Here we have 11 point defects in crystals that contain sulfur, and for each one the table lists the maximum gap near the Fermi level, change in volume per atom and distance to the site's neighbours, which we calculated with PBE+D3(BJ) in GPAW 26.7.0.

| crystal | crystal structure | defect | max. gap near the Fermi level (eV) | change in volume (%) | mean distance to neighbours (Å) |
|---|---|---|---|---|---|
| HfS2 | CdI2 type | La-doped, cell of 27 atoms | 1.127 | 1.1 | 2.85 |
| WSeS | P-6m2 | Sb-doped, cell of 24 atoms | 0.681 | 1.7 | 2.73 |
| Mo3SeS5 | Cm | 6.67% Cl | 0.665 | -0.1 | 2.49 |
| WS2 | P6_3/mmc | 6.25% As | 0.655 | -0.1 | 2.53 |
| In2SeS | P6_3mc | Ga-doped, cell of 32 atoms | 0.616 | -1.0 | 2.53 |
| ZrHf3S8 | C2/m | 12.5% Br | 0.567 | 1.4 | 2.76 |
| W3MoSe4S4 | P-6m2 | Cl-doped, cell of 36 atoms | 0.472 | -0.6 | 2.48 |
| WMo3S8 | Pmm2 | I-doped, cell of 24 atoms | 0.412 | 3.5 | 2.79 |
| Mo4Se7S | P3m1 | 8.33% Nb | 0.320 | 0.2 | 2.56 |
| Ga3InTe2S2 | P3m1 | I-doped, cell of 32 atoms | 0.319 | -0.1 | 2.79 |
| Ga3InSe3S | P3m1 | 16.7% Hg | 0.204 | 0.0 | 2.67 |

For maximum gap near the Fermi level and change in volume per atom, there's no clear pattern across the table. Among these crystals, La-doped HfS2 has the largest maximum gap near the Fermi level, 1.127 eV, while Ga3InSe3S with 16.7% Hg has the smallest, 0.204 eV.